# Data brief: maximum atomic spin moment and band gap of single layers

Below are maximum atomic spin moment and band gap of 6 single layers. None of the values is measured. They were computed in FLEUR MaX-R8.1 with LDA (VWN). All crystal structures come from an earlier relaxation with PBEsol.

```
crystal,max. spin moment of an atom (μB),band gap (eV)
CrClO,2.6,0.471
MnBi2Te4,4.2,0.400
MnBiSbTe4,4.2,0.203
HfVS4,0.7,0.000
CoBi2Te4,0.7,0.000
Fe2PCl,2.0,0.000
```

The maximum atomic spin moment and the band gap tend to rise together. Crystals with a larger maximum atomic spin moment mostly have a larger band gap. Not every pair fits. For MnBiSbTe4, the maximum atomic spin moment is 4.2 μB, larger than the 2.6 μB of CrClO. Its band gap of 0.203 eV is smaller than the 0.471 eV of CrClO.